Calculated minimum optical phonon frequency, maximum zone-centre phonon frequency without LO shift and formation energy of crystals that contain cadmium

Here we compare 10 crystals that contain cadmium. For each, the table gives the minimum optical phonon frequency, maximum zone-centre phonon frequency without LO shift and formation energy. These were calculated with rev-vdW-DF2, using CP2K.

```json
[
  {"crystal": "CdHg4S5", "structure": "I-4m2", "min. optical phonon at Γ (cm⁻¹)": 22.8, "max. phonon at Γ, no LO shift (cm⁻¹)": 263.6, "formation energy (eV/atom)": -0.3195},
  {"crystal": "Cd3Pd2", "structure": "P-3m1", "min. optical phonon at Γ (cm⁻¹)": 83.1, "max. phonon at Γ, no LO shift (cm⁻¹)": 177.4, "formation energy (eV/atom)": -0.2701},
  {"crystal": "Cd5Te4Se", "structure": "I4/mmm", "min. optical phonon at Γ (cm⁻¹)": 25.8, "max. phonon at Γ, no LO shift (cm⁻¹)": 135.9, "formation energy (eV/atom)": -0.3938},
  {"crystal": "Cs2CdSnBr2Cl4", "structure": "I4/mmm", "min. optical phonon at Γ (cm⁻¹)": -37.5, "max. phonon at Γ, no LO shift (cm⁻¹)": 241.7, "formation energy (eV/atom)": -1.6107},
  {"crystal": "ZnCd3Te4", "structure": "P3m1", "min. optical phonon at Γ (cm⁻¹)": 27.2, "max. phonon at Γ, no LO shift (cm⁻¹)": 168.6, "formation energy (eV/atom)": -0.4877},
  {"crystal": "CdBi4Te7", "structure": "P-3m1", "min. optical phonon at Γ (cm⁻¹)": 18.0, "max. phonon at Γ, no LO shift (cm⁻¹)": 138.9, "formation energy (eV/atom)": -0.2822},
  {"crystal": "ZnCdSe2", "structure": "P3m1", "min. optical phonon at Γ (cm⁻¹)": -32.1, "max. phonon at Γ, no LO shift (cm⁻¹)": 195.8, "formation energy (eV/atom)": -0.6038},
  {"crystal": "TaCdSe2", "structure": "P-6m2", "min. optical phonon at Γ (cm⁻¹)": 26.5, "max. phonon at Γ, no LO shift (cm⁻¹)": 272.3, "formation energy (eV/atom)": -0.5954},
  {"crystal": "ZnCdSe2", "structure": "P-4m2", "min. optical phonon at Γ (cm⁻¹)": -63.0, "max. phonon at Γ, no LO shift (cm⁻¹)": 182.1, "formation energy (eV/atom)": -0.6182},
  {"crystal": "ZnCd3Se4", "structure": "P3m1", "min. optical phonon at Γ (cm⁻¹)": -72.5, "max. phonon at Γ, no LO shift (cm⁻¹)": 204.6, "formation energy (eV/atom)": -0.5976}
]
```

The formation energy is highest for Cd3Pd2 (−0.2701 eV/atom). It is lowest for Cs2CdSnBr2Cl4 (−1.6107 eV/atom). Crystals with a higher formation energy mostly have a higher minimum optical phonon frequency as well. This is a tendency, not a strict rule.

CdBi4Te7 and ZnCd3Te4 do not fit the tendency. CdBi4Te7 has a higher formation energy (−0.2822 eV/atom, against −0.4877 eV/atom for ZnCd3Te4). Its minimum optical phonon frequency is lower all the same (18.0 cm⁻¹, against 27.2 cm⁻¹). TaCdSe2 and ZnCd3Se4 have nearly the same formation energy: −0.5954 eV/atom and −0.5976 eV/atom. Their minimum optical phonon frequency differs clearly: 26.5 cm⁻¹ against −72.5 cm⁻¹. Read the negative entries in this table as imaginary phonon frequencies. Such frequencies indicate that the crystal is not stable in the given structure.